In this experiment the density of states near the Fermi level and distance to the site's neighbours of 7 gallium-doped crystals were computed with PBEsol, and the unnamed code was used for all runs. The table collects the results.

```
crystal   crystal structure                      defect  DOS within 0.4 eV of the Fermi level (states/eV per atom)  mean distance to neighbours (Å)
Cr3Si                 Pm-3n  Ga-doped, cell of 32 atoms                                                       0.67                           2.5253
WN                 wurtzite  Ga-doped, cell of 36 atoms                                                       0.59                           2.0605
Ni3IrSi4                 Pm  Ga-doped, cell of 32 atoms                                                       0.29                           2.5047
Nb5Si3             P6_3/mcm  Ga-doped, cell of 32 atoms                                                       0.66                           2.8056
Co                      hcp  Ga-doped, cell of 36 atoms                                                       1.00                           2.4886
Al2Cu                  Cmcm  Ga-doped, cell of 36 atoms                                                       0.34                           2.7471
Al3Ru2               I4/mmm  Ga-doped, cell of 45 atoms                                                       0.33                           2.7702
```

Between the distance to the site's neighbours and the density of states near the Fermi level, no consistent trend can be seen here.